Crystals of space group P-6m2 that contain carbon compared by lattice parameter a, phonon-limited resistivity at 300 K and density of states near the Fermi level

Below are 10 crystals of space group P-6m2 that contain carbon. For each, lattice parameter a, phonon-limited resistivity at 300 K and density of states near the Fermi level were computed with r2SCAN in the unnamed plane-wave code.

| crystal | a (Å) | resistivity from phonons at 300 K (μΩ cm) | DOS within 0.2 eV of the Fermi level (states/eV per atom) |
|---|---|---|---|
| TaW2CN2 | 2.9080 | 17.36 | 0.3 |
| W3Mo2C5 | 2.9117 | 11.11 | 0.2 |
| Nb2VCN2 | 2.9231 | 18.92 | 0.4 |
| Nb2MoCN2 | 2.9499 | 38.60 | 0.3 |
| Ta2W3C5 | 2.9583 | 31.60 | 0.4 |
| TaAlMoC | 3.0597 | 23.93 | 0.4 |
| TiTaAlC | 3.0640 | 20.76 | 0.3 |
| ZrMoC2 | 3.1184 | 31.42 | 0.1 |
| HfTaAlC | 3.1534 | 28.84 | 0.3 |
| ZrTaAlC | 3.1797 | 39.50 | 0.4 |

Crystals with a larger lattice parameter a tend to have a higher phonon-limited resistivity at 300 K. Exceptions exist. Take TiTaAlC: its lattice parameter a, 3.0640 Å, is larger than that of Nb2MoCN2, 2.9499 Å. Yet its phonon-limited resistivity at 300 K, 20.76 μΩ cm, is lower than that of Nb2MoCN2, 38.60 μΩ cm. The highest phonon-limited resistivity at 300 K belongs to ZrTaAlC (39.50 μΩ cm), and the lowest phonon-limited resistivity at 300 K to W3Mo2C5 (11.11 μΩ cm).